Lattice parameter a and density of states near the Fermi level for a set of crystals of space group P4/mmm that contain indium

For 6 crystals of space group P4/mmm that contain indium, lattice parameter a and density of states near the Fermi level were computed at the optB88-vdW level using VASP 6.6.1 and are summarized in the table.

```
crystal,a (Å),DOS within 0.2 eV of the Fermi level (states/eV per atom)
Ti3In,3.34,1.76
InMo3,3.34,0.68
Nb3In,3.45,0.67
Ta3In,3.44,0.58
In2CuIr,3.42,0.53
In5Ag,3.32,0.45
```

Density of states near the Fermi level varies independently of lattice parameter a across the listed crystals, as far as the table shows. The lattice parameter a ranges from 3.32 Å for In5Ag to 3.45 Å for Nb3In.